The volume per atom and density given here for 15 crystals that contain palladium came from PBE calculations run in SIESTA 5.4.2.

| crystal | structure | volume per atom (Å³) | density (g/cm³) |
|---|---|---|---|
| Cu7Pd | Pmm2 | 12.423 | 9.210 |
| CoPdSi2 | P4mm | 12.921 | 7.117 |
| LiCuPd2 | Heusler | 13.556 | 8.676 |
| Ni4PdPt3Si8 | Pm | 13.876 | 8.610 |
| PdGeO2 | Imma | 13.924 | 6.293 |
| CoPdGe2 | Pmn2_1 | 15.063 | 8.561 |
| Zn4AgPd3 | R-3m | 15.072 | 9.484 |
| Pd2Pt4Ge3 | Amm2 | 15.863 | 14.086 |
| NiPd2PtGe4 | Pm | 16.189 | 9.708 |
| PdPtGe2 | Pmn2_1 | 16.961 | 10.935 |
| AuPd5Sn2 | Amm2 | 17.026 | 11.783 |
| AuPd3SnBi | P3m1 | 19.019 | 12.280 |
| PdS | P4_2/mmc | 19.340 | 5.945 |
| ScPdSb | half-Heusler | 21.829 | 6.926 |
| BaPd2As2 | I4/mmm | 22.085 | 7.519 |

Knowing the density of a crystal here gave no clear indication of its volume per atom. Densities were computed from two quantities: the mean atomic mass in u and the volume per atom in Å³. Dividing the first by the second and multiplying by 1.6605 gave the density in g/cm³. These calculations did not show whether all of these crystals can be made, and some of them exist only on paper.